### Mean nearest-neighbour distance and density for a set of crystals of space group Pmmm

In SevenNet, we ran SevenNet-l3i5 calculations on 13 crystals of space group Pmmm. The table holds the resulting mean nearest-neighbour distance and density. The mean atomic mass in the table is not a result of the calculations. It follows directly from the chemical formula.

| crystal | mean nearest-neighbour distance (Å) | mean atomic mass (u) | density (g/cm³) |
|---|---|---|---|
| Si3SnO8 | 1.81 | 28 | 4.99 |
| Cr3AlB4 | 1.96 | 28 | 5.38 |
| ZrTiO4 | 2.03 | 34 | 4.65 |
| GeSn3O8 | 2.02 | 46 | 6.46 |
| HfTiO4 | 2.02 | 48 | 6.83 |
| HfTi3Si4 | 2.65 | 54 | 5.85 |
| Hf2TiWO8 | 2.05 | 60 | 8.13 |
| Al4CuIrRu2 | 2.58 | 71 | 8.77 |
| BaZrHfPbO6 | 2.27 | 71 | 7.92 |
| Al6NiRh3Ir2 | 2.58 | 76 | 9.42 |
| Nb12Al3In | 2.65 | 82 | 7.55 |
| GeSnTe2 | 3.11 | 112 | 6.14 |
| FePd2Pt | 2.68 | 116 | 13.15 |

The mean nearest-neighbour distance ranges from 1.81 Å for Si3SnO8 to 3.11 Å for GeSnTe2. Crystals with a larger mean nearest-neighbour distance tend to have a higher mean atomic mass as well. One exception is HfTi3Si4, whose mean nearest-neighbour distance of 2.65 Å is larger than the 2.27 Å of BaZrHfPbO6, whilst its mean atomic mass, 54 u, is lower than 71 u. Compare HfTi3Si4 and FePd2Pt. Their mean nearest-neighbour distance is almost equal, at 2.65 Å and 2.68 Å, while the mean atomic mass is 54 u for HfTi3Si4 and 116 u for FePd2Pt.